Computed mean nearest-neighbour distance and transverse speed of sound, crystals that contain calcium

For each of 8 crystals that contain calcium, the mean nearest-neighbour distance and transverse speed of sound were calculated with PBE using CP2K and are given in the table below.

| crystal | mean nearest-neighbour distance (Å) | transverse speed of sound (km/s) |
|---|---|---|
| Ca3GeP (Pm-3m) | 2.9383 | 3.03 |
| CaCd2As2 (P-3m1) | 2.8176 | 2.27 |
| Ca6SnPbO2 (Fm-3m) | 2.6477 | 3.20 |
| CaSnO3 (cubic perovskite) | 2.2080 | 4.05 |
| Ca3GeAs (Pm-3m) | 2.9931 | 2.69 |
| Ca3GeN (Pm-3m) | 2.6292 | 3.43 |
| SrCaH4 (P4/nmm) | 2.4446 | 3.41 |
| CaCd2P2 (P-3m1) | 2.7149 | 2.69 |

The extremes of transverse speed of sound are 4.05 km/s for CaSnO3 and 2.27 km/s for CaCd2As2. As a rule, the mean nearest-neighbour distance is smaller for the crystals whose transverse speed of sound is higher. One exception is Ca3GeP against CaCd2P2: Ca3GeP has the higher transverse speed of sound (3.03 km/s against 2.69 km/s), yet its mean nearest-neighbour distance is larger (2.9383 Å against 2.7149 Å). The transverse speed of sound decreases steadily down the group in the series Ca3GeN 3.43 km/s, Ca3GeP 3.03 km/s, Ca3GeAs 2.69 km/s.